Below are 9 crystals of space group C2/m with their effective hole mass and volume per atom. All values were calculated with PBEsol in SIESTA.

```json
[
  {"crystal": "CsRbLi4Br6", "hole mass (mₑ)": 0.896, "volume per atom (Å³)": 27.83},
  {"crystal": "CsRbLi4Cl6", "hole mass (mₑ)": 1.138, "volume per atom (Å³)": 23.37},
  {"crystal": "MgSn2Pb3Te6", "hole mass (mₑ)": 0.123, "volume per atom (Å³)": 31.80},
  {"crystal": "Mg3Te2S", "hole mass (mₑ)": 0.303, "volume per atom (Å³)": 23.31},
  {"crystal": "Sc6AlInN8", "hole mass (mₑ)": 0.352, "volume per atom (Å³)": 11.10},
  {"crystal": "Al2Ga2SiO8", "hole mass (mₑ)": 3.089, "volume per atom (Å³)": 9.99},
  {"crystal": "LuGaO3", "hole mass (mₑ)": 1.193, "volume per atom (Å³)": 13.00},
  {"crystal": "BaSrO4", "hole mass (mₑ)": 1.814, "volume per atom (Å³)": 18.95},
  {"crystal": "SiGeSn2O8", "hole mass (mₑ)": 1.702, "volume per atom (Å³)": 10.59}
]
```

The effective hole mass ranges from 0.123 mₑ for MgSn2Pb3Te6 up to 3.089 mₑ for Al2Ga2SiO8. If you compare two crystals, the one with the larger effective hole mass usually has the smaller volume per atom. There are exceptions, such as CsRbLi4Br6 compared with Mg3Te2S. The effective hole mass is larger for CsRbLi4Br6, at 0.896 mₑ rather than 0.303 mₑ, and yet the volume per atom is larger, at 27.83 Å³ rather than 23.31 Å³. Likewise, CsRbLi4Cl6 has an effective hole mass of 1.138 mₑ and Sc6AlInN8 one of 0.352 mₑ, so the effective hole mass of CsRbLi4Cl6 is larger. Even so, the volume per atom of CsRbLi4Cl6 (23.37 Å³) is larger than that of Sc6AlInN8 (11.10 Å³). If you take the 4 crystals that contain oxygen, their mean effective hole mass comes to 1.950 mₑ, against 0.562 mₑ for the remainder.